Below are 11 films that contain arsenic. For each one the table gives the ionisation energy, electron affinity and minimum direct gap, as calculated with HSEsol in VASP. For the record, PBEsol was used to relax the crystal structures before these values were calculated.

```
crystal             crystal structure                    film  ionisation energy (eV)  electron affinity (eV)  minimum direct gap (eV)
As3P(10-11)                      R-3m                   5.4 Å                    4.42                   3.914                    0.503
SrCd2As2(0001)                  P-3m1                  14.7 Å                    4.57                   3.601                    0.973
Ga2BiAs(110)                        –  9 Å, As at the surface                    4.85                   4.414                    0.463
In2SbAs(110)                        –  9 Å, Sb at the surface                    4.91                   3.664                    1.262
Ga2In2AsPN2(11-20)                  –   7 Å, P at the surface                    4.97                   4.591                    0.585
Ga3SbAs2(11-20)                  P3m1                   8.3 Å                    5.26                   3.863                    1.706
GaIn2As3(100)                   I-4m2                   8.4 Å                    5.32                   3.816                    1.503
InAs(110)                           –  9 Å, As at the surface                    5.35                   3.871                    1.481
Ga3SbAsP(11-20)                  P3m1                   6.1 Å                    5.44                   4.711                    0.896
MgSiAs2(110)                    I-42d                   6.3 Å                    5.56                   4.647                    0.917
Ga4InSbAs4(11-20)                 R3m                   4.1 Å                    5.57                   3.517                    2.248
```

Crystals with a larger minimum direct gap tend to have a smaller electron affinity, though there are exceptions. Exceptions exist. For Ga3SbAs2(11-20), the minimum direct gap is 1.706 eV and the electron affinity 3.863 eV, for SrCd2As2(0001) they are 0.973 eV and 3.601 eV, so the minimum direct gap of Ga3SbAs2(11-20) is larger while its electron affinity is larger. The table spans electron affinity values from 3.517 eV for Ga4InSbAs4(11-20) up to 4.711 eV for Ga3SbAsP(11-20).